On the formation energy, volume per atom and density of crystals that contain aluminium

The following table lists 15 crystals that contain aluminium together with their formation energy, volume per atom and density, values that were obtained from SevenNet-0 calculations carried out in SevenNet. It should be kept in mind that the mean atomic mass is determined by the formula and is not an outcome of the calculations.

```
crystal,structure,mean atomic mass (u),formation energy (eV/atom),volume per atom (Å³),density (g/cm³)
AlIn2Sb2As,Cm,95.8,-0.20,31.9,4.991
GaAlSb2,P-4m2,85.1,-0.17,30.2,4.676
AlSb,NiAs type,74.4,0.01,23.9,5.162
KAlF4,I-4m2,23.7,-3.24,16.5,2.378
NbAlRu2,Heusler,80.5,-0.61,14.9,8.967
Zr3Mn8Al,P3m1,61.7,-0.21,13.9,7.369
Ti2AlN,R-3m,34.2,-1.24,13.3,4.263
AlCu,Pmma,45.3,-0.22,13.3,5.645
InAlN2,Cm,42.5,-0.61,13.2,5.348
YAlGaN3,P2_1,37.9,-1.14,13.1,4.813
YAlIn2N4,Cmmm,50.2,-0.54,12.3,6.769
La2ScAlO6,P4/mbm,44.6,-3.43,12.2,6.047
AlGa2Co3,I4/mmm,57.2,-0.42,11.9,8.014
La2YAl3O9,P-3m1,39.4,-3.30,10.8,6.057
Li2Al2Si3GeO12,P1,20.8,-2.64,10.3,3.361
```

Of all the crystals listed, AlSb shows the highest formation energy (0.01 eV/atom), while the lowest formation energy belongs to La2ScAlO6 (-3.43 eV/atom). Looking across the table, the mean atomic mass is mostly higher where the formation energy is higher, even if this does not hold for every pair of crystals. An exception can be seen in Ti2AlN compared with La2ScAlO6, since Ti2AlN has a higher formation energy (-1.24 eV/atom as opposed to -3.43 eV/atom) but a lower mean atomic mass (34.2 u as opposed to 44.6 u).